For 6 crystals of space group Cm, the effective hole mass, effective electron mass and band gap given below were obtained from PBE+U calculations performed in SIESTA. The calculations used structures previously relaxed with PBEsol.

| crystal | hole mass (mₑ) | electron mass (mₑ) | band gap (eV) |
|---|---|---|---|
| TiMn2MoO7 | 1.4 | 2.392 | 0.94 |
| Mn2MoSiO7 | 1.5 | 2.215 | 0.96 |
| HfTi3S8 | 0.9 | 0.936 | 0.35 |
| Ba3ZrAl2O8 | 1.7 | 0.562 | 2.78 |
| Ba3HfAl2O8 | 1.8 | 0.530 | 2.85 |
| Ba3Al2SnO8 | 2.0 | 0.455 | 1.96 |

Among the entries, the largest effective hole mass belongs to Ba3Al2SnO8, at 2.0 mₑ, and the smallest to HfTi3S8, at 0.9 mₑ. A larger effective electron mass generally goes with a smaller effective hole mass in this set.

TiMn2MoO7 and HfTi3S8 run counter to this trend. The effective electron mass is 2.392 mₑ for TiMn2MoO7 and 0.936 mₑ for HfTi3S8, whereas the effective hole mass is 1.4 mₑ and 0.9 mₑ, so that the effective hole mass of TiMn2MoO7 is larger despite its larger effective electron mass. For the 3 crystals that contain aluminium, the effective hole mass averages 1.8 mₑ. The other crystals average 1.3 mₑ.